The table below lists formation energy, mean nearest-neighbour distance and effective electron mass for 7 crystals of four elements, all calculated with PBEsol in GPAW.

```
crystal,structure,formation energy (eV/atom),mean nearest-neighbour distance (Å),electron mass (mₑ)
ZrTiSn2O6,R3m,-2.43,1.9995,1.34
Cd2HgC3N6,C2/m,0.20,1.5188,0.81
PdPtSe2S2,P-1,-0.29,2.2973,0.55
ScAlInN3,Imm2,-0.95,2.1257,0.52
NaMg2AlSe4,I-42m,-1.09,2.4925,0.20
Zn4TeSe2S,P1,-0.61,2.4030,0.11
MgZnCd2Te4,Cm,-0.48,2.7117,0.10
```

The formation energy is highest for Cd2HgC3N6, at 0.20 eV/atom, and lowest for ZrTiSn2O6, at -2.43 eV/atom. There is no obvious pattern connecting formation energy with mean nearest-neighbour distance in the table.